We report the electron affinity, mean nearest-neighbour distance, band gap and surface energy of 8 films with (010) faces. All values were obtained from optB88-vdW calculations performed with CP2K.

```
crystal           crystal structure    film  electron affinity (eV)  mean nearest-neighbour distance (Å)  band gap (eV)  surface energy (J/m²)
PtI2(010)                    P2_1/c  12.8 Å                    5.37                                 2.65           0.43                   0.52
RbAuI3(010)                    C2/m  11.8 Å                    5.41                                 2.90           0.63                   0.24
Sc2GeTe2Se2(010)               Imm2   8.7 Å                    4.34                                 2.69           0.71                   0.41
SnS(010)                       Pnma   8.0 Å                    4.00                                 2.58           1.05                   0.55
Al4SbAs2P(010)                   Cm   8.1 Å                    4.05                                 2.44           1.29                   0.81
CsI3(010)                      Pnma  10.2 Å                    4.34                                 3.21           1.51                   0.17
Li2O(010)                      Pnma   6.2 Å                    1.61                                 1.88           2.36                   0.98
ZrTiO4(010)                P2_12_12  12.8 Å                    4.21                                 1.92           2.69                   1.42
```

In general, the electron affinity is smaller where the band gap is larger, although the relation is not strict. One departure from the trend concerns CsI3(010) and SnS(010): the band gap of CsI3(010) is larger (1.51 eV versus 1.05 eV), yet its electron affinity (4.34 eV) is larger than that of SnS(010) (4.00 eV).

The band gap ranges from 0.43 eV for PtI2(010) to 2.69 eV for ZrTiO4(010). Separating the 3 crystals that contain iodine from the rest gives mean band gap values of 0.86 eV and 1.62 eV, respectively.